# Volume per atom and formation energy calculated for crystals of space group C2/m

We consider 11 crystals of space group C2/m. Their volume per atom and formation energy were calculated at the PBE level with VASP and are listed in the table. Unlike the other columns, the mean atomic mass is fixed by the formula and was not calculated.

| crystal | mean atomic mass (u) | volume per atom (Å³) | formation energy (eV/atom) |
|---|---|---|---|
| In2Sn5 | 117.60 | 28.1 | 0.039 |
| Ca4Fe3C5 | 32.33 | 16.0 | 0.000 |
| Mg5Cd | 38.99 | 22.3 | -0.044 |
| Pr7V4C9 | 64.91 | 18.1 | -0.139 |
| ZrTi2MoGe4 | 71.68 | 18.0 | -0.321 |
| Li2P3 | 21.36 | 19.1 | -0.352 |
| Ti2WSnS8 | 54.56 | 21.4 | -0.828 |
| Sc2InN3 | 41.13 | 12.0 | -1.138 |
| Ba2SnPbO6 | 69.66 | 15.6 | -1.926 |
| NaLiTi2O4 | 23.71 | 10.1 | -2.524 |
| Mg4ZrSiO8 | 24.61 | 11.0 | -2.795 |

Of all entries, In2Sn5 shows the largest volume per atom and NaLiTi2O4 the smallest, at 28.1 Å³ and 10.1 Å³ respectively. Crystals with a larger volume per atom tend to have a higher formation energy as well, although the trend is not strict.

An example that departs from the trend is Ti2WSnS8. Its volume per atom of 21.4 Å³ lies above the 16.0 Å³ of Ca4Fe3C5, yet its formation energy is lower: -0.828 eV/atom against 0.000 eV/atom. Averaged over the 3 crystals that contain oxygen, the volume per atom is 12.2 Å³. For the remaining crystals, the average is 19.4 Å³.